# Table of maximum atomic spin moment and maximum gap near the Fermi level for point defects in crystals that contain yttrium

We calculated the maximum atomic spin moment and maximum gap near the Fermi level of 11 point defects in crystals that contain yttrium with PBEsol in SIESTA 5.4.2, and the table summarizes the results. Structural relaxation was done beforehand with r2SCAN.

```
crystal,crystal structure,defect,max. spin moment of an atom (μB),max. gap near the Fermi level (eV)
YGa2N3,P3m1,"Ga vacancy (site 1 of 2), cell of 23 atoms",0.800,0.44
Y2Zr2O7,Fd-3m,"Zr vacancy, cell of 43 atoms",0.611,2.14
YAlO3,R-3c,8.33% N,0.688,3.79
LaYTa2O8,C2,"Zr-doped, cell of 24 atoms",0.194,3.91
YGaO3,Pnma,"Zn-doped, cell of 40 atoms",0.156,3.70
YSiTe3,–,"Si-on-Te antisite, sheet, cell of 40 atoms",1.078,0.50
Na3CaYSe4,P-43m,"Ti-doped, cell of 36 atoms",0.952,1.66
YTaO4,C2/c,"Mg-doped, cell of 24 atoms",0.146,3.96
KYS2,R-3m,"P-doped, cell of 52 atoms",0.504,1.75
LaY2Sc3O9,Cm,"Ca-doped, cell of 30 atoms",0.439,3.26
YScTa2O8,P2,"Ta vacancy (site 1 of 2), cell of 23 atoms",0.840,2.79
```

The maximum gap near the Fermi level and the maximum atomic spin moment tend to move in opposite directions here: a larger maximum gap near the Fermi level usually comes with a smaller maximum atomic spin moment. YAlO3 with 8.33% N and P-doped KYS2 go against this trend. YAlO3 with 8.33% N has the larger maximum gap near the Fermi level of the two (3.79 eV against 1.75 eV), yet its maximum atomic spin moment (0.688 μB) is larger than that of P-doped KYS2 (0.504 μB). Averaged over the 7 crystals that contain oxygen, the maximum atomic spin moment is 0.439 μB. For the remaining crystals the mean is 0.834 μB.